**Computed degree of spin polarisation near the Fermi level, density of states near the Fermi level and maximum atomic spin moment for crystals that contain iron**

Below are 8 crystals that contain iron with their degree of spin polarisation near the Fermi level, density of states near the Fermi level and maximum atomic spin moment. We computed them with RPBE, using GPAW. The relaxed structures come from PBE.

```
crystal,degree of spin polarisation (%),DOS within 0.2 eV of the Fermi level (states/eV per atom),max. spin moment of an atom (μB)
FeGe (C2/m),24,0.64,1.8
MnFePt2 (I-4m2),25,0.74,3.5
FeGe (P6/mmm),45,0.75,1.4
Fe3Ni (Cu3Au type),64,1.17,2.6
FeB (Pnma),70,0.78,1.3
MnFeNi2 (I-4m2),29,0.71,3.2
FeGe (P2_13),74,0.86,1.2
Fe2NiRu (P4/mmm),25,1.62,2.8
```

MnFePt2 has the largest maximum atomic spin moment, at 3.5 μB. FeGe (P2_13) has the smallest maximum atomic spin moment, at 1.2 μB. A higher degree of spin polarisation near the Fermi level tends to go with a smaller maximum atomic spin moment. MnFeNi2 and FeGe (C2/m) break the trend. With 29 %, the degree of spin polarisation near the Fermi level of MnFeNi2 is higher than the 24 % of FeGe (C2/m). The maximum atomic spin moment of MnFeNi2 is larger, though: 3.2 μB against 1.8 μB. For the 3 crystals that contain germanium, the maximum atomic spin moment averages 1.5 μB. The remaining crystals average 2.7 μB.